**Table of lattice parameter c and maximum zone-centre phonon frequency without LO shift, crystals with the hcp structure**

This table covers 14 crystals with the hcp structure. The columns give lattice parameter c and maximum zone-centre phonon frequency without LO shift, calculated with SevenNet-0 in SevenNet.

<table>
<tr><th>crystal</th><th>c (Å)</th><th>max. phonon at Γ, no LO shift (cm⁻¹)</th></tr>
<tr><td>Co</td><td>4.01</td><td>265</td></tr>
<tr><td>Ni</td><td>4.06</td><td>324</td></tr>
<tr><td>Cu</td><td>4.17</td><td>237</td></tr>
<tr><td>Rh</td><td>4.44</td><td>212</td></tr>
<tr><td>Ir</td><td>4.46</td><td>103</td></tr>
<tr><td>Pd</td><td>4.56</td><td>167</td></tr>
<tr><td>Pt</td><td>4.58</td><td>121</td></tr>
<tr><td>Al</td><td>4.69</td><td>230</td></tr>
<tr><td>Ti</td><td>4.70</td><td>82</td></tr>
<tr><td>Ag</td><td>4.82</td><td>155</td></tr>
<tr><td>Nb</td><td>5.22</td><td>170</td></tr>
<tr><td>Zr</td><td>5.24</td><td>100</td></tr>
<tr><td>Sc</td><td>5.33</td><td>173</td></tr>
<tr><td>Sn</td><td>5.56</td><td>49</td></tr>
</table>

- Sorted by maximum zone-centre phonon frequency without LO shift, the crystals show a mostly falling lattice parameter c. A crystal with a higher maximum zone-centre phonon frequency without LO shift usually has a smaller lattice parameter c.
- Sc does not follow this. Its maximum zone-centre phonon frequency without LO shift is higher than that of Ir, 173 cm⁻¹ against 103 cm⁻¹. Yet its lattice parameter c is larger: 5.33 Å against 4.46 Å.
- Ni has the highest maximum zone-centre phonon frequency without LO shift in the table, 324 cm⁻¹. The lowest maximum zone-centre phonon frequency without LO shift belongs to Sn, with 49 cm⁻¹.